**Calculated maximum gap near the Fermi level and maximum atomic spin moment of point defects in crystals that contain oxygen**

The table lists the maximum gap near the Fermi level and maximum atomic spin moment of 14 point defects in crystals that contain oxygen. All values were calculated with PBEsol+D3(BJ) in SIESTA. Geometry relaxation was done separately, using PBE.

\begin{tabular}{lrrrr}
\hline
crystal & crystal structure & defect & max. gap near the Fermi level (eV) & max. spin moment of an atom (μB) \\
\hline
MgZnO2 & P3m1 & 11.1\% Ag & 1.20 & 0.3 \\
MgZn3O4 & Pm & Zn vacancy (site 1 of 3), cell of 31 atoms & 1.55 & 0.3 \\
AlGaO3 & C2/m & 16.7\% N & 1.87 & 0.6 \\
Rb3AuO2 & R-3c & Rb vacancy, cell of 23 atoms & 1.89 & 0.1 \\
MgZnGe2O6 & R3 & Ge vacancy (site 1 of 2), cell of 39 atoms & 2.22 & 0.6 \\
LaLuSO2 & P3m1 & Sr-doped, +1.5\% biaxial strain in the (0001) plane, cell of 35 atoms & 2.61 & 0.2 \\
RbClO3 & R3m & Cl vacancy, cell of 34 atoms & 2.67 & 0.4 \\
Al2Ga2SiO8 & Cm & Zn-doped, cell of 26 atoms & 2.89 & 0.2 \\
Si2SnO6 & C2 & Ga-doped, cell of 36 atoms & 3.09 & 0.1 \\
Mg5ZnO6 & C2/m & Mg vacancy (site 2 of 3), cell of 35 atoms & 3.41 & 0.3 \\
Li4SiO4 & P-1 & N-doped, cell of 36 atoms & 3.44 & 0.7 \\
Al2O3 & C2/m & Al vacancy (6-fold site), cell of 29 atoms & 4.46 & 0.5 \\
NaCNO & R3m & Na vacancy, cell of 31 atoms & 4.60 & 0.1 \\
SiO2 & C2 & B-doped, cell of 24 atoms & 5.60 & 0.5 \\
\hline
\end{tabular}

The maximum atomic spin moment gives no useful guide to the maximum gap near the Fermi level for these crystals. Mean maximum gap near the Fermi level: 2.10 eV for the 4 crystals that contain zinc, 3.31 eV for the others. Of all entries, B-doped SiO2 shows the largest maximum gap near the Fermi level, 5.60 eV. At the other end is MgZnO2 with 11.1% Ag, with 1.20 eV.